For 9 crystals that contain phosphorus, the volume per atom and effective electron mass were calculated with PBE+D3 using CP2K, and the results are given in the table.

\begin{tabular}{lrrr}
\hline
crystal & structure & volume per atom (Å³) & electron mass (mₑ) \\
\hline
BiPF10 & P-1 & 15.103 & 1.73 \\
AsPF10 & P-1 & 13.527 & 1.62 \\
SbPF10 & P-1 & 14.455 & 1.47 \\
AlPO4 & I-4 & 14.883 & 0.54 \\
Al2AsP & P3m1 & 21.883 & 0.42 \\
AlInP2 & Pmc2\_1 & 23.145 & 0.28 \\
Al2SbP & P-4m2 & 24.803 & 0.20 \\
Al4Sb3P & Pmm2 & 27.155 & 0.19 \\
AlIn2AsP2 & I-4m2 & 24.983 & 0.07 \\
\hline
\end{tabular}

Across the table, a larger volume per atom mostly coincides with a smaller effective electron mass. An exception to this tendency is provided by BiPF10 and SbPF10: BiPF10 has the larger volume per atom of the two (15.103 Å³ against 14.455 Å³), yet its effective electron mass (1.73 mₑ) is larger than that of SbPF10 (1.47 mₑ). Nearly matching volumes per atom (15.103 Å³ and 14.883 Å³) are found for BiPF10 and AlPO4, yet their effective electron masses of 1.73 mₑ and 0.54 mₑ are clearly distinct.